Survey of volume per atom and minimum direct gap across crystals of space group I4/mmm

The table below gives the volume per atom and minimum direct gap of 13 crystals of space group I4/mmm, calculated with PBE in GPAW 26.7.0. Mean atomic masses are included for reference. They are fixed by the composition and do not come from the calculations.

```
crystal   mean atomic mass (u)  volume per atom (Å³)  minimum direct gap (eV)
K5Sr2As3                 59.55                36.779                    0.210
Cs2HgO2                  99.68                30.121                    2.180
CaSe2                    66.01                28.768                    0.650
BaCu2Se2                 84.47                22.066                    0.420
Ta2O5                    63.13                19.285                    1.656
Nb2O5                    37.97                18.960                    1.034
Ba2ZrO4                  61.41                17.257                    3.253
Ba2SnO4                  65.34                16.966                    2.863
Ba2GeO4                  58.76                15.417                    2.545
CaSc2CO2                 29.00                15.181                    0.659
Cd2PbF6                  60.67                14.947                    3.317
Sc2SO2                   30.79                14.234                    2.303
CaO2                     24.03                12.796                    2.950
```

Of the crystals listed, K5Sr2As3 has the largest volume per atom, at 36.779 Å³, and CaO2 the smallest volume per atom, at 12.796 Å³. As a rule, though not without exceptions, the crystals with a higher mean atomic mass are also those with a larger volume per atom.

Ba2SnO4 and K5Sr2As3 illustrate an exception: the mean atomic mass of Ba2SnO4 (65.34 u) is higher than that of K5Sr2As3 (59.55 u), but the volume per atom of Ba2SnO4 (16.966 Å³) is smaller than that of K5Sr2As3 (36.779 Å³). In the same way, although the mean atomic mass of Cd2PbF6 (60.67 u) is higher than that of Nb2O5 (37.97 u), the volume per atom of Cd2PbF6 (14.947 Å³) is smaller than that of Nb2O5 (18.960 Å³).